**Effective electron mass and lattice parameter a for a set of crystals of space group P-42m that contain sulfur**

We start with a table of 10 crystals of space group P-42m that contain sulfur. Its columns show the effective electron mass and lattice parameter a, each calculated with VASP at the r2SCAN level. Bear in mind that these calculations cannot show whether every one of these crystals can be made. Some of them exist only on paper.

| crystal | electron mass (mₑ) | a (Å) |
|---|---|---|
| CaCdHg6S8 | 0.1 | 5.971 |
| Cd4Te2SeS | 0.1 | 6.297 |
| Cd4TeSe2S | 0.1 | 6.176 |
| Zn4Te2SeS | 0.1 | 5.832 |
| CaZn6CdS8 | 0.2 | 5.560 |
| Mg4Te2SeS | 0.3 | 6.139 |
| NaCaYCu2S4 | 0.4 | 5.877 |
| CaCdSn6S8 | 0.5 | 6.396 |
| Na2CaYCuS4 | 0.5 | 6.209 |
| CaBe6CdS8 | 0.6 | 5.196 |

There is no clear link between the lattice parameter a and the effective electron mass among these crystals. Of the crystals in the table, CaCdSn6S8 has the largest lattice parameter a, at 6.396 Å, and CaBe6CdS8 has the smallest, at 5.196 Å. Although Cd4TeSe2S and Na2CaYCuS4 are almost level in lattice parameter a (6.176 Å against 6.209 Å), the effective electron mass of Cd4TeSe2S is 0.1 mₑ and that of Na2CaYCuS4 is 0.5 mₑ.